The table lists effective hole mass, band gap and effective electron mass for 8 crystals that contain carbon, all calculated with r2SCAN+rVV10 in the unnamed plane-wave code.

```
crystal                hole mass (mₑ)  band gap (eV)  electron mass (mₑ)
Te2C (rutile)                   0.483            0.8               0.607
TaSbC2 (R3m)                    0.616            1.0               0.478
AgCNO (Cm)                      1.575            2.6               0.928
H8Se3C16 (P2_12_12_1)           3.576            2.7               2.972
H8C16S3 (P2_12_12_1)            4.306            2.9               3.583
CS2 (Pa-3)                      1.602            3.4               2.040
Li4GeCO6 (C2)                   2.151            5.0               1.303
CO2 (Cmce)                      2.678            7.2               0.706
```

- The largest effective hole mass in the table belongs to H8C16S3 (4.306 mₑ), the smallest effective hole mass to Te2C (0.483 mₑ).
- There is a general tendency for a larger effective electron mass to come with a larger effective hole mass.
- An exception is CS2 against CO2. Its effective electron mass is larger (2.040 mₑ against 0.706 mₑ), yet its effective hole mass is smaller (1.602 mₑ against 2.678 mₑ).